Table of calculated volume per atom and density: crystals of space group Cmc2_1

This table gives calculated values, not measured ones: the volume per atom and density of 12 crystals of space group Cmc2_1, obtained with SevenNet-0 in SevenNet 0.13.0. We take the mean atomic mass from the formula, not from the calculations.

| crystal | volume per atom (Å³) | mean atomic mass (u) | density (g/cm³) |
|---|---|---|---|
| Li2PNO2 | 9.9 | 15 | 2.546 |
| Mg3Ti2O7 | 10.4 | 23 | 3.735 |
| MgZn2O3 | 12.4 | 34 | 4.549 |
| Y3AlO6 | 13.4 | 39 | 4.824 |
| SrMgF4 | 13.9 | 31 | 3.734 |
| Mg2SbN3 | 14.0 | 35 | 4.198 |
| BaCuF4 | 15.1 | 46 | 5.062 |
| La3AlO6 | 15.8 | 54 | 5.686 |
| K2PbO3 | 19.5 | 56 | 4.729 |
| Rb2PbO3 | 21.4 | 71 | 5.509 |
| Ag2GeS3 | 23.0 | 64 | 4.622 |
| Cs2PbO3 | 23.7 | 87 | 6.086 |

Cs2PbO3 has the largest volume per atom in the table, at 23.7 Å³, and Li2PNO2 the smallest, at 9.9 Å³. The table shows a tendency for the volume per atom to increase along with the mean atomic mass. MgZn2O3 departs from this tendency: its mean atomic mass is higher than that of SrMgF4 (34 u against 31 u), yet its volume per atom is smaller (12.4 Å³ against 13.9 Å³). In the series K2PbO3 19.5 Å³, Rb2PbO3 21.4 Å³, Cs2PbO3 23.7 Å³, one element moves down its group from entry to entry, and the volume per atom increases every time. Averaged over the 3 crystals that contain lead, the volume per atom is 21.5 Å³, compared with 14.2 Å³ for the rest.